For 9 films that contain bismuth, the minimum direct gap and ionisation energy were calculated with HSE06, using VASP. The table collects the results. Before these calculations, all structures were relaxed with a different method, PBEsol.

```
crystal,crystal structure,film,minimum direct gap (eV),ionisation energy (eV)
Tl2BiSbSe4(010),C2/m,10.5 Å,0.2,4.5
Na3Bi(110),Fm-3m,5.4 Å,0.4,3.1
Al2BiAs(11-20),P3m1,6.4 Å,1.1,5.0
In4BiSbP2(11-20),–,"9 Å, Bi at the surface",1.5,4.9
NaBiS2(11-20),R-3m,12.0 Å,2.4,5.3
AgBiO2(010),C2/m,7.1 Å,2.8,5.6
BiVO4(110),I4_1/amd,7.7 Å,3.4,8.3
BaBiBrO2(100),I4mm,4.1 Å,3.9,6.3
BiAsO4(001),I4_1/a,8.7 Å,4.2,8.2
```

In general, the minimum direct gap is larger where the ionisation energy is higher, though not in every case. Compare Tl2BiSbSe4(010) with Na3Bi(110): a higher ionisation energy for Tl2BiSbSe4(010) (4.5 eV against 3.1 eV) comes with a smaller minimum direct gap (0.2 eV against 0.4 eV).